The table below gives the elastic constant C33, mean nearest-neighbour distance, band gap and density of 14 crystals that contain indium, calculated with PW91 in SIESTA.

```
crystal               C33 (GPa)  mean nearest-neighbour distance (Å)  band gap (eV)  density (g/cm³)
InP (wurtzite)              120                                2.589            0.5             4.52
In2SbP (R3m)                 88                                2.672            0.0             5.01
InH2F (P4/mmm)              222                                1.973            0.0             3.57
AlInO3 (R-3c)               293                                1.968            1.9             6.10
LuIn2Ge (P4/mmm)             81                                3.066            0.0             8.64
AlInO3 (R3m)                304                                1.964            1.9             5.54
Sc2InN3 (I4/mmm)            318                                2.233            0.6             5.62
LuIn2Si (P4/mmm)             84                                3.031            0.0             8.10
LuGaIn2 (P4/mmm)             84                                3.152            0.0             8.67
Y2InN3 (P-3m1)              289                                2.415            1.3             6.50
Ba3In2Cl2O5 (I4/mmm)         78                                2.479            1.4             5.57
ScInN2 (P4/mmm)             275                                2.308            0.3             6.27
AlIn2SbAs2 (I-4m2)           70                                2.642            0.0             4.93
ScInN2 (R-3m)               337                                2.291            1.8             6.30
```

Crystals with a larger mean nearest-neighbour distance tend to have a lower elastic constant C33. Compare LuGaIn2 with AlIn2SbAs2: the mean nearest-neighbour distance is 3.152 Å for LuGaIn2 and 2.642 Å for AlIn2SbAs2, so larger for LuGaIn2, whereas the elastic constant C33 of LuGaIn2, 84 GPa, is higher than that of AlIn2SbAs2, 70 GPa. With PW91, calculated volumes are generally slightly above the measured values, so the densities come out slightly low.